Consider 10 crystals of space group Pmc2_1. For each of them, formation energy, effective electron mass, volume per atom and band gap were calculated with PBE, using VASP 6.6.1, and the results are collected in the table.

| crystal | formation energy (eV/atom) | electron mass (mₑ) | volume per atom (Å³) | band gap (eV) |
|---|---|---|---|---|
| LiHO | −1.562 | 0.55 | 7.931 | 4.6 |
| SrPbS2O8 | −1.845 | 1.15 | 13.660 | 4.3 |
| ScNbO4 | −3.043 | 2.75 | 11.273 | 3.1 |
| TaNbAs2O10 | −1.997 | 0.87 | 16.292 | 2.7 |
| WGeO5 | −1.756 | 0.65 | 14.864 | 2.2 |
| MgZnGe2O6 | −1.748 | 0.27 | 9.638 | 2.2 |
| MgZnSe2 | −0.970 | 0.15 | 25.288 | 1.8 |
| Hf2TeSO10 | −2.058 | 1.04 | 17.716 | 1.6 |
| Li2TaNbS6 | −1.038 | 0.61 | 20.959 | 0.6 |
| TaNbCu2S6 | −0.760 | 1.06 | 20.283 | 0.3 |

The band gap ranges from 0.3 eV for TaNbCu2S6 up to 4.6 eV for LiHO. As a rule, though not without exceptions, a larger band gap goes with a smaller volume per atom in this table. Compare SrPbS2O8 with MgZnGe2O6. With 4.3 eV against 2.2 eV, SrPbS2O8 has the larger band gap, and still its volume per atom is larger: 13.660 Å³ against 9.638 Å³. Another exception appears with MgZnSe2 and TaNbCu2S6: MgZnSe2 has the larger band gap (1.8 eV against 0.3 eV), yet its volume per atom is larger than that of TaNbCu2S6 (25.288 Å³ against 20.283 Å³). Averaged over the 7 crystals that contain oxygen, the band gap comes to 3.0 eV, compared with 0.9 eV for the rest.

Not all of the crystals here need be makeable, and calculations of this kind cannot settle that. Some exist only on paper.